**Values of Young's modulus, volume per atom, longitudinal speed of sound and Poisson's ratio in crystals of four elements**

The 8 crystals of four elements in the table below were calculated with GFN1-xTB in tblite 0.8.0, and for each we give the Young's modulus, volume per atom, longitudinal speed of sound and Poisson's ratio.

| crystal | structure | Young's modulus (GPa) | volume per atom (Å³) | longitudinal speed of sound (km/s) | Poisson's ratio |
|---|---|---|---|---|---|
| HfTi5C3N3 | Cm | 306 | 9.81 | 7.5 | 0.2772 |
| B4AsPN2 | P1 | 242 | 10.21 | 9.3 | 0.2806 |
| Al2Ga3InP6 | Pm | 92 | 22.54 | 5.9 | 0.2838 |
| Al4In4P7N | Cm | 76 | 22.62 | 5.4 | 0.3135 |
| Al2Ga3As4P | R3m | 79 | 22.78 | 4.8 | 0.2858 |
| Al2Ga4As5P | C222 | 79 | 22.92 | 4.8 | 0.2864 |
| Al2Ga3InAs6 | C222 | 61 | 23.29 | 4.1 | 0.2983 |
| Ga3InAs2P2 | Fmm2 | 82 | 23.59 | 4.8 | 0.2953 |

As a rule, though not a strict one, the Poisson's ratio decreases as the Young's modulus increases. Ga3InAs2P2 and Al2Ga3As4P run against this pattern. Ga3InAs2P2 has the higher Young's modulus (82 GPa vs. 79 GPa), and still its Poisson's ratio, 0.2953, is higher than the 0.2858 found for Al2Ga3As4P. The mean Poisson's ratio is 0.2977 among the 4 entries that contain indium and 0.2825 among those that do not. At the top end of the Poisson's ratio values sits Al4In4P7N with 0.3135. At the bottom end is HfTi5C3N3 with 0.2772.